**Table of mean nearest-neighbour distance, elastic constant C44, elastic constant C13 and elastic constant C11 for crystals that contain tellurium**

The table below lists the mean nearest-neighbour distance, elastic constant C44, elastic constant C13 and elastic constant C11 of 13 crystals that contain tellurium. All values were calculated with PBEsol in CP2K.

```
crystal	mean nearest-neighbour distance (Å)	C44 (GPa)	C13 (GPa)	C11 (GPa)
TaNbTe8 (P422)	2.893	13.9	12.0	83.07
Sc2GeTe4 (I-4m2)	2.883	23.5	13.3	135.23
Ge4Te3Se (R3m)	2.764	38.2	27.6	95.96
GeSnTeS (R3m)	2.835	33.6	27.8	93.19
HgZnTe2 (R3m)	2.704	15.4	29.5	68.98
Cd2TeSe (P3m1)	2.714	11.9	32.2	65.85
SnTe (R3m)	3.185	47.5	32.7	81.50
Cd3TeSeS (P3m1)	2.632	12.1	33.5	71.25
Hg4TeSe2S (P3m1)	2.654	11.0	35.0	65.86
CdPbTe2 (R-3m)	3.095	26.6	38.6	75.13
CdPbTeSe (R3m)	2.976	27.6	42.0	80.88
Bi2TeO2 (I4/mmm)	2.585	30.7	49.5	139.61
RhTe (NiAs type)	2.745	34.7	100.5	181.39
```

The elastic constant C11 and the elastic constant C44 move mostly in the same direction: a higher elastic constant C11 usually goes with a higher elastic constant C44. The tendency does not hold for Sc2GeTe4 compared with SnTe. With 135.23 GPa its elastic constant C11 is higher than the 81.50 GPa of SnTe, while its elastic constant C44 of 23.5 GPa is lower than 47.5 GPa.